**Effective hole mass, effective electron mass and minimum direct gap of crystals of space group R3m**

We calculated the effective hole mass, effective electron mass and minimum direct gap of 6 crystals of space group R3m with PBEsol, using FLEUR MaX-R8.1, and collect the values below. Before these calculations, all structures were relaxed with a different method, PBE+D3(BJ). The mean atomic mass column is computed from the chemical formula alone.

| crystal | hole mass (mₑ) | mean atomic mass (u) | electron mass (mₑ) | minimum direct gap (eV) |
|---|---|---|---|---|
| LuTlPI | 0.5 | 134.31 | 0.583 | 2.3 |
| MoS2 | 0.7 | 53.36 | 0.595 | 1.8 |
| InBiTeSe2 | 0.4 | 121.87 | 0.182 | 1.1 |
| SnPbP2 | 0.4 | 96.96 | 0.375 | 0.7 |
| GaInSeS | 0.2 | 73.89 | 0.106 | 0.4 |
| BiAsTeSe2 | 0.2 | 113.89 | 0.112 | 0.4 |

The table shows a tendency for the effective hole mass to rise along with the minimum direct gap. LuTlPI and MoS2 go against this tendency. LuTlPI has the larger minimum direct gap (2.3 eV against 1.8 eV), yet its effective hole mass, 0.5 mₑ, is smaller than that of MoS2, 0.7 mₑ. Averaged over the 3 crystals that contain selenium, the minimum direct gap is 0.6 eV. The remaining crystals average 1.6 eV.